Calculated values of band gap, lattice parameter a and maximum zone-centre phonon frequency without LO shift are given below for 12 crystals of space group I-4m2. All were obtained with PBE+D3(BJ) using CP2K 2026.2.

```json
[
  {"crystal": "GaIn2Sb3", "band gap (eV)": 0.000, "a (Å)": 4.55, "max. phonon at Γ, no LO shift (cm⁻¹)": 187.2},
  {"crystal": "In3Sb2P", "band gap (eV)": 0.000, "a (Å)": 4.50, "max. phonon at Γ, no LO shift (cm⁻¹)": 271.9},
  {"crystal": "Cd2PbSe3", "band gap (eV)": 0.946, "a (Å)": 4.47, "max. phonon at Γ, no LO shift (cm⁻¹)": 178.0},
  {"crystal": "LaAlTe3", "band gap (eV)": 0.000, "a (Å)": 4.41, "max. phonon at Γ, no LO shift (cm⁻¹)": 308.2},
  {"crystal": "Hg3SeS2", "band gap (eV)": 0.000, "a (Å)": 4.26, "max. phonon at Γ, no LO shift (cm⁻¹)": 254.8},
  {"crystal": "Al5Sb3As2", "band gap (eV)": 0.912, "a (Å)": 4.23, "max. phonon at Γ, no LO shift (cm⁻¹)": 360.6},
  {"crystal": "ZnCd2Se3", "band gap (eV)": 0.682, "a (Å)": 4.22, "max. phonon at Γ, no LO shift (cm⁻¹)": 209.0},
  {"crystal": "LaAlSe3", "band gap (eV)": 0.000, "a (Å)": 4.13, "max. phonon at Γ, no LO shift (cm⁻¹)": 337.8},
  {"crystal": "Al2GaAs3", "band gap (eV)": 1.269, "a (Å)": 4.02, "max. phonon at Γ, no LO shift (cm⁻¹)": 389.5},
  {"crystal": "AlSb2As3", "band gap (eV)": 0.000, "a (Å)": 4.00, "max. phonon at Γ, no LO shift (cm⁻¹)": 347.8},
  {"crystal": "LaAlS3", "band gap (eV)": 0.182, "a (Å)": 3.97, "max. phonon at Γ, no LO shift (cm⁻¹)": 416.1},
  {"crystal": "GeSnO4", "band gap (eV)": 0.779, "a (Å)": 3.92, "max. phonon at Γ, no LO shift (cm⁻¹)": 753.2}
]
```

Among the crystals listed, GeSnO4 has the highest maximum zone-centre phonon frequency without LO shift, at 753.2 cm⁻¹, and Cd2PbSe3 the lowest, at 178.0 cm⁻¹. Crystals with a larger lattice parameter a tend to have a lower maximum zone-centre phonon frequency without LO shift. This tendency is not followed by LaAlTe3 and ZnCd2Se3. Although LaAlTe3 has the larger lattice parameter a (4.41 Å against 4.22 Å), its maximum zone-centre phonon frequency without LO shift is higher (308.2 cm⁻¹ against 209.0 cm⁻¹). For Al5Sb3As2 relative to LaAlSe3, too, the tendency is not observed. With 4.23 Å against 4.13 Å, the lattice parameter a of Al5Sb3As2 is larger, whereas its maximum zone-centre phonon frequency without LO shift of 360.6 cm⁻¹ is higher than the value of 337.8 cm⁻¹ found for LaAlSe3. A mean maximum zone-centre phonon frequency without LO shift of 244.9 cm⁻¹ is found for the 4 crystals that contain selenium, compared with 379.3 cm⁻¹ for the remainder. Along LaAlS3 416.1 cm⁻¹, LaAlSe3 337.8 cm⁻¹, LaAlTe3 308.2 cm⁻¹, where only one element changes down a group of the periodic table, the maximum zone-centre phonon frequency without LO shift decreases steadily.